## Films with (11-20) faces, electron affinity and minimum direct gap

This table lists the electron affinity and minimum direct gap of 12 films with (11-20) faces, which I calculated with PW91 in GPAW 26.7.0. I took the crystal structures as relaxed with PBEsol and did not relax them again.

```
crystal	crystal structure	film	electron affinity (eV)	minimum direct gap (eV)
InN(11-20)	wurtzite	5.3 Å	4.830	0.412
GaAlAs2(11-20)	R3m	6.0 Å	4.849	0.425
GeTe(11-20)	R3m	10.4 Å	4.221	0.616
TiSiC2(11-20)	P3m1	8.1 Å	3.373	1.046
GaInSb2(11-20)	P3m1	8.9 Å	3.851	1.118
Al2AsP(11-20)	R3m	17.8 Å	4.363	1.447
MgZnNF(11-20)	P-6m2	5.3 Å	3.259	1.538
Ga2AsP(11-20)	R3m	7.8 Å	3.969	1.708
AlBN2(11-20)	P3m1	5.7 Å	2.752	2.364
LiTaO3(11-20)	R3c	7.7 Å	4.109	2.959
Li2HCl(11-20)	R-3m	5.0 Å	1.747	3.392
BaCaF4(11-20)	R-3m	10.3 Å	1.001	5.376
```

- Of all the crystals here, GaAlAs2(11-20) has the largest electron affinity (4.849 eV) and BaCaF4(11-20) the smallest electron affinity (1.001 eV).
- Crystals with a larger minimum direct gap mostly have a smaller electron affinity.
- This does not hold for LiTaO3(11-20) and TiSiC2(11-20): LiTaO3(11-20) has the larger minimum direct gap of the two, 2.959 eV against 1.046 eV, and still the larger electron affinity, 4.109 eV against 3.373 eV.
- For the 3 crystals that contain arsenic, the electron affinity averages 4.394 eV, against 3.238 eV for the remaining ones.